### Density, formation energy, volume per atom and maximum zone-centre phonon frequency without LO shift across crystals of space group P-4m2

We ran PET-OMat-S calculations in UPET 0.3.1 on 10 crystals of space group P-4m2, and the table shows the resulting density, formation energy, volume per atom and maximum zone-centre phonon frequency without LO shift.

<table>
<tr><th>crystal</th><th>density (g/cm³)</th><th>formation energy (eV/atom)</th><th>volume per atom (Å³)</th><th>max. phonon at Γ, no LO shift (cm⁻¹)</th></tr>
<tr><td>MnHgTe2</td><td>6.226</td><td>-0.141</td><td>34.06</td><td>179</td></tr>
<tr><td>In3AsP2</td><td>4.847</td><td>-0.227</td><td>27.48</td><td>307</td></tr>
<tr><td>La2CuRhSb4</td><td>7.610</td><td>-0.760</td><td>25.40</td><td>183</td></tr>
<tr><td>La2CuRuSb4</td><td>7.597</td><td>-0.627</td><td>25.39</td><td>193</td></tr>
<tr><td>CdCuS2</td><td>4.621</td><td>-0.343</td><td>21.57</td><td>281</td></tr>
<tr><td>Si11Sn</td><td>2.753</td><td>0.052</td><td>21.49</td><td>493</td></tr>
<tr><td>KLiHfN2</td><td>4.785</td><td>-0.960</td><td>17.53</td><td>600</td></tr>
<tr><td>KLiMoN2</td><td>3.531</td><td>-0.390</td><td>15.99</td><td>652</td></tr>
<tr><td>TiTa3Co8</td><td>11.739</td><td>-0.248</td><td>12.52</td><td>359</td></tr>
<tr><td>In2Co3Ni3C2</td><td>8.813</td><td>-0.025</td><td>11.43</td><td>649</td></tr>
</table>

The largest volume per atom in the table belongs to MnHgTe2 (34.06 Å³), and the smallest to In2Co3Ni3C2 (11.43 Å³). As a rule of thumb for this table, a higher maximum zone-centre phonon frequency without LO shift goes along with a smaller volume per atom, though not in every case. One exception to this is In3AsP2, which has a higher maximum zone-centre phonon frequency without LO shift than La2CuRuSb4 (307 cm⁻¹ against 193 cm⁻¹), yet its volume per atom of 27.48 Å³ is larger than the 25.39 Å³ of La2CuRuSb4.

It should be kept in mind that some of these crystals exist only on paper, and calculations like these cannot show whether they can be made.